This table gives the densities of states near the Fermi level of 11 crystals of space group I4/m as calculated with PBEsol in FLEUR. The column of mean atomic mass comes from the formula, not from the calculations.

| crystal | DOS within 0.2 eV of the Fermi level (states/eV per atom) | mean atomic mass (u) |
|---|---|---|
| PtIr4 | 1.04 | 192.79 |
| VW4N5 | 0.54 | 85.63 |
| Nb4VN5 | 0.53 | 49.26 |
| Sr2RuSnO6 | 0.49 | 49.10 |
| Al4Co | 0.47 | 33.37 |
| RuSnPb2O6 | 0.45 | 73.02 |
| Hf4CrN5 | 0.37 | 83.60 |
| ScAg4 | 0.35 | 95.29 |
| ScAu4 | 0.27 | 166.57 |
| Sr2TiNbO6 | 0.21 | 41.20 |
| Ba2CdTeS6 | 0.18 | 70.70 |

The density of states near the Fermi level spans from 0.18 states/eV per atom for Ba2CdTeS6 to 1.04 states/eV per atom for PtIr4. Between the mean atomic mass and the density of states near the Fermi level, no consistent trend can be seen here.